### Computed effective hole mass and lattice parameter a for crystals of space group I-42d

Using PBE in CP2K 2026.2, we calculated the effective hole mass and lattice parameter a of 9 crystals of space group I-42d, and the results are listed below. Mean atomic mass needs no calculation of the crystal. It is fixed by the formula.

```
crystal,hole mass (mₑ),mean atomic mass (u),a (Å)
AlCuS2,0.7,39,5.35
LiBS2,0.5,20,5.39
ZnGeP2,0.2,50,5.52
AlCuSe2,0.3,62,5.68
MgGeP2,0.2,40,5.82
CdGeP2,0.1,62,5.83
MgGeAs2,0.1,62,6.04
MgHfAs2,1.3,88,6.13
AlCuTe2,0.2,86,6.13
```

The series AlCuS2 5.35 Å, AlCuSe2 5.68 Å, AlCuTe2 6.13 Å swaps a single element for the next one down the same group, and the lattice parameter a goes up each time. A higher mean atomic mass mostly comes with a larger lattice parameter a in this table, though not in every case. Exceptions exist. For AlCuS2, the mean atomic mass is 39 u and the lattice parameter a 5.35 Å, for LiBS2 they are 20 u and 5.39 Å, so the mean atomic mass of AlCuS2 is higher while its lattice parameter a is smaller. A mean lattice parameter a of 6.00 Å applies to the 3 crystals that contain magnesium, against 5.65 Å for all other entries.